We calculated the minimum optical phonon frequency, density and maximum zone-centre phonon frequency without LO shift of 11 crystals that contain nitrogen with PBEsol in VASP 6.6.1, and the table summarizes the results.

| crystal | structure | min. optical phonon at Γ (cm⁻¹) | density (g/cm³) | max. phonon at Γ, no LO shift (cm⁻¹) |
|---|---|---|---|---|
| BaMgAgN | F-43m | -168.6 | 5.66 | 165.59 |
| Sc4AlN5 | Immm | 90.7 | 4.31 | 689.57 |
| YAlN2 | P4/mmm | -308.7 | 5.01 | 609.67 |
| Li2ZrN2 | P-3m1 | 213.3 | 4.43 | 627.55 |
| Al2InN3 | P6_3mc | 57.4 | 4.84 | 830.99 |
| KLaBrN | R3m | 71.2 | 4.57 | 369.41 |
| Y2Al3N5 | I4/mmm | -267.4 | 4.87 | 854.21 |
| AlIn4As3N2 | C2 | 65.7 | 5.90 | 623.68 |
| CaN2 | I4/mmm | 275.6 | 3.04 | 1568.79 |
| B2AsN | P3m1 | 173.5 | 4.74 | 949.96 |
| ZnAgN | half-Heusler | -213.9 | 7.91 | 141.13 |

Of all the crystals listed, ZnAgN has the highest density, at 7.91 g/cm³. The lowest value belongs to CaN2, at 3.04 g/cm³. The minimum optical phonon frequency and the density tend to move in opposite directions here: a higher minimum optical phonon frequency usually comes with a lower density. The trend does not hold for AlIn4As3N2 and Y2Al3N5. The minimum optical phonon frequency is 65.7 cm⁻¹ for AlIn4As3N2 and -267.4 cm⁻¹ for Y2Al3N5, while the density is 5.90 g/cm³ and 4.87 g/cm³ respectively, so the density of AlIn4As3N2 is higher.

When a negative frequency appears in the phonon table, it should not be taken literally. It marks an imaginary frequency, and that in turn means the structure is not stable as it stands.